## Crystals of space group Pna2_1: mean nearest-neighbour distance, band gap and lattice parameter b

This section reports calculated values of the mean nearest-neighbour distance, band gap and lattice parameter b for 10 crystals of space group Pna2_1. All calculations were carried out in VASP 6.6.1 at the LDA level.

```
crystal,mean nearest-neighbour distance (Å),band gap (eV),b (Å)
ZnSnN2,2.0243,0.3,6.6544
MgSiAs2,2.3977,1.3,8.2557
MoO3,1.7712,1.5,5.2949
MgSiP2,2.2997,1.7,7.9879
ZnGeN2,1.8854,2.0,6.3514
NaNbO3,2.0011,2.4,5.3798
MgGeN2,1.8993,3.0,6.5653
ScGaN2,1.9615,3.1,6.7700
ZnSiN2,1.8034,3.7,6.1860
MgSiN2,1.8161,4.3,6.4210
```

Crystals with a larger mean nearest-neighbour distance tend to have a larger lattice parameter b as well, although the relation is not strict. A counterexample is provided by NaNbO3 and MgSiN2. The former has the larger mean nearest-neighbour distance, 2.0011 Å as opposed to 1.8161 Å, but the smaller lattice parameter b, 5.3798 Å as opposed to 6.4210 Å. A comparison of group means shows that the 4 crystals that contain magnesium average 7.3075 Å in lattice parameter b, and the others 6.1061 Å.